**Ionisation energy and mean nearest-neighbour distance for a set of films with (110) faces**

For 6 films with (110) faces, the ionisation energy and mean nearest-neighbour distance below were calculated with PW91 in SIESTA 5.4.2.

| crystal | crystal structure | film | ionisation energy (eV) | mean nearest-neighbour distance (Å) |
|---|---|---|---|---|
| ZrSiO4(110) | F-43m | 11.7 Å | 5.41 | 1.692 |
| LaVN2F2(110) | Imma | 8.0 Å | 5.28 | 1.892 |
| In2BiP(110) | – | 10 Å, P at the surface | 4.66 | 2.725 |
| ZnCdO2(110) | P4/mmm | 4.5 Å | 4.58 | 2.163 |
| In2BiAs(110) | – | 10 Å, As at the surface | 4.54 | 2.792 |
| InBi(110) | – | 10 Å, Bi at the surface | 4.01 | 2.961 |

Of these, ZrSiO4(110) has the highest ionisation energy (5.41 eV) and InBi(110) the lowest ionisation energy (4.01 eV). Where the ionisation energy is higher, the mean nearest-neighbour distance tends to be smaller. Compare In2BiP(110) and ZnCdO2(110): In2BiP(110) has the higher ionisation energy (4.66 eV, 4.58 eV), but the larger mean nearest-neighbour distance (2.725 Å, 2.163 Å).